The following table summarizes the densities of 7 crystals that contain lithium, as calculated with VASP at the PBE level. No calculation is involved in the mean atomic mass, which is fixed by the formula of each compound.

```
crystal,mean atomic mass (u),density (g/cm³)
LiBe (P-1),8.0,1.3
LiCl (P6_3mc),21.2,1.7
LiGeN (Cmmm),31.2,3.9
Li2Zn3S (P6/mmm),40.3,3.8
LiBr (NiAs type),43.4,3.5
LiMo2 (cubic Laves),66.3,6.5
Li2Au3Si2 (P-4m2),94.4,9.6
```

On the whole, crystals with a higher density are found to have a higher mean atomic mass. An exception is found for LiGeN and LiBr. The density of LiGeN is higher (3.9 g/cm³ against 3.5 g/cm³), yet its mean atomic mass is lower (31.2 u against 43.4 u). Despite its heavier atoms, LiBr is less dense than LiGeN because its atoms take up more room, with a volume per atom of 20.84 Å³ against 13.16 Å³. As the density is the mean atomic mass divided by the volume per atom, this fully accounts for the result. The density ranges from 1.3 g/cm³ for LiBe to 9.6 g/cm³ for Li2Au3Si2.